**Surface energy and mean nearest-neighbour distance of films that contain nitrogen**

We begin with a table of 11 films that contain nitrogen and their surface energy and mean nearest-neighbour distance. The values come from calculations with SevenNet-l3i5, carried out in SevenNet.

| crystal | crystal structure | film | surface energy (J/m²) | mean nearest-neighbour distance (Å) |
|---|---|---|---|---|
| GaAlN2(010) | Cm | 7.9 Å | 1.914 | 1.8737 |
| GdN(001) | rock salt | 19.9 Å | 0.800 | 2.4334 |
| CrMo3N4(10-10) | P-3m1 | 4.9 Å | 1.135 | 2.0177 |
| LuN(001) | rock salt | 4.7 Å | 1.105 | 2.2548 |
| BaSrNF(11-20) | R3m | 5.8 Å | 0.704 | 2.4701 |
| HfN(001) | rock salt | 11.2 Å | 1.458 | 2.2066 |
| NbMoN2(11-20) | P-6m2 | 5.9 Å | 1.506 | 2.0650 |
| BN(110) | zinc blende | 10.2 Å | 2.218 | 1.5271 |
| TaNbN2(10-10) | P-3m1 | 10.1 Å | 1.326 | 2.0977 |
| ZrHfCN(11-20) | P3m1 | 6.4 Å | 2.169 | 2.1649 |
| In4P3N(11-20) | R3m | 6.1 Å | 0.532 | 2.3904 |

Crystals with a larger mean nearest-neighbour distance tend to have a lower surface energy. We should not read too much into this tendency. For ZrHfCN(11-20) the mean nearest-neighbour distance is 2.1649 Å and for CrMo3N4(10-10) it is 2.0177 Å, so ZrHfCN(11-20) has the larger mean nearest-neighbour distance. Its surface energy, however, is higher, at 2.169 J/m² against 1.135 J/m². Of all the crystals listed, BaSrNF(11-20) has the largest mean nearest-neighbour distance, at 2.4701 Å. The smallest mean nearest-neighbour distance belongs to BN(110), at 1.5271 Å.